For 11 crystals that contain silver, the Debye temperature, elastic constant C33 and heat capacity at 300 K were calculated with PET-OMAD-S using UPET. The results are collected in the following table.

| crystal | elastic Debye temperature (K) | C33 (GPa) | isobaric heat capacity at 300 K (J/(K·mol of atoms)) |
|---|---|---|---|
| Ag2HgI4 (P-42m) | 91 | 18.2 | 24.7 |
| BaAgBi (P6_3/mmc) | 176 | 38.6 | 25.6 |
| AgAu (P4/mmm) | 208 | 173.3 | 25.1 |
| LaAgSb2 (P4/nmm) | 215 | 90.9 | 25.1 |
| BaAgAs (P6_3/mmc) | 233 | 58.6 | 25.0 |
| Ag2F (CdI2 type) | 233 | 229.2 | 24.9 |
| CaAgTeF (P4/nmm) | 238 | 71.4 | 24.9 |
| YAgSb2 (P4/nmm) | 245 | 80.8 | 25.0 |
| Al2CuAg (R3m) | 248 | 191.6 | 24.0 |
| HfAg (P4/nmm) | 260 | 164.4 | 24.6 |
| Al2CuAg (P-6m2) | 310 | 172.6 | 24.5 |

At the two ends of the range in Debye temperature are Ag2HgI4, with 91 K, and Al2CuAg (P-6m2), with 310 K. As a rule, the crystals whose heat capacity at 300 K is higher are those whose Debye temperature is lower. The tendency is not without exceptions. One departure from the trend concerns BaAgAs and Ag2HgI4. With a heat capacity at 300 K of 25.0 J/(K·mol of atoms), BaAgAs lies above Ag2HgI4 at 24.7 J/(K·mol of atoms), but its Debye temperature, 233 K, is higher than that of Ag2HgI4, 91 K.